## Comparing surface energy and mean nearest-neighbour distance across films that contain silicon

All values in the table are calculated results: the surface energy and mean nearest-neighbour distance of 18 films that contain silicon, obtained with PET-OMat-S in UPET.

| crystal | crystal structure | film | surface energy (J/m²) | mean nearest-neighbour distance (Å) |
|---|---|---|---|---|
| PdPtSi2(100) | Pmn2_1 | 7.1 Å | 1.3 | 2.3967 |
| Si2GeN4(010) | P2_1/m | 7.4 Å | 2.4 | 1.7129 |
| Mo3Si4Ge2(001) | C2/m | 18.6 Å | 1.7 | 2.5952 |
| CoRuSi2(110) | P4/mmm | 6.2 Å | 1.1 | 2.4067 |
| TiReSi(10-10) | P-62m | 13.7 Å | 2.7 | 2.5050 |
| Pd2SiGe(100) | Pmn2_1 | 7.0 Å | 1.1 | 2.4348 |
| TiIrSi2(010) | P2_1/m | 6.0 Å | 1.4 | 2.4288 |
| HfTiSi2Ge2(110) | F222 | 10.7 Å | 1.7 | 2.5868 |
| NiIr2Si6(100) | I4/mmm | 3.9 Å | 1.2 | 2.3642 |
| YRh2Si2(100) | I4/mmm | 6.0 Å | 1.8 | 2.5022 |
| PdPtSi(10-10) | P-62m | 11.2 Å | 1.5 | 2.4301 |
| Hf2TaSi2(100) | P4/mbm | 13.6 Å | 2.5 | 2.5770 |
| IrSi2(111) | fluorite | 16.4 Å | 1.0 | 2.4570 |
| ZrTiSi2(100) | Pmn2_1 | 7.5 Å | 1.8 | 2.5191 |
| Ta2Si(101) | I4/mcm | 9.7 Å | 2.5 | 2.5830 |
| ScNbSi2(100) | Pmn2_1 | 7.3 Å | 1.7 | 2.5326 |
| Y2Sc2Si3(11-20) | P-6m2 | 9.4 Å | 0.9 | 2.6656 |
| HfNiSi2(100) | Pmn2_1 | 5.8 Å | 1.3 | 2.4457 |

TiReSi(10-10) comes out with the highest surface energy in the table, 2.7 J/m², while Y2Sc2Si3(11-20) has the lowest, 0.9 J/m². We looked for a link between the mean nearest-neighbour distance and the surface energy, but in this table there is no clear one. Mo3Si4Ge2(001) and Hf2TaSi2(100) have nearly the same mean nearest-neighbour distance (2.5952 Å and 2.5770 Å), but their surface energies are clearly different (1.7 J/m² and 2.5 J/m²).